## Crystals of space group C2/m that contain oxygen, Debye temperature, static permittivity, Young's modulus and Poisson's ratio

This table holds calculated Debye temperature, static permittivity, Young's modulus and Poisson's ratio for 8 crystals of space group C2/m that contain oxygen. The method was PBEsol, and the program was VASP 6.6.1.

| crystal | elastic Debye temperature (K) | static relative permittivity | Young's modulus (GPa) | Poisson's ratio |
|---|---|---|---|---|
| ZrW2O8 | 266 | 15.13 | 53.14 | 0.1741 |
| ScGaO3 | 551 | 13.45 | 170.85 | 0.3137 |
| ScGaCu2O4 | 447 | 12.71 | 134.19 | 0.3544 |
| ScGa2Cu3O6 | 454 | 12.43 | 143.05 | 0.3490 |
| Ga2O3 | 533 | 11.83 | 190.65 | 0.3123 |
| Sc2Si2O7 | 682 | 10.37 | 190.03 | 0.3107 |
| Al2GaCu3O6 | 564 | 9.80 | 196.79 | 0.3146 |
| Al2InCu3O6 | 505 | 9.45 | 171.65 | 0.3251 |

A higher static permittivity tends to go with a lower Young's modulus, with some exceptions. Ga2O3 and Al2InCu3O6 go against this tendency. The static permittivity of Ga2O3 is 11.83 and that of Al2InCu3O6 is 9.45, but the Young's modulus of Ga2O3, 190.65 GPa, is higher than that of Al2InCu3O6, 171.65 GPa. Of all entries, ZrW2O8 has the highest static permittivity (15.13) and Al2InCu3O6 the lowest (9.45).

Not all of these crystals are necessarily possible to make, which these calculations cannot show, and some exist only on paper.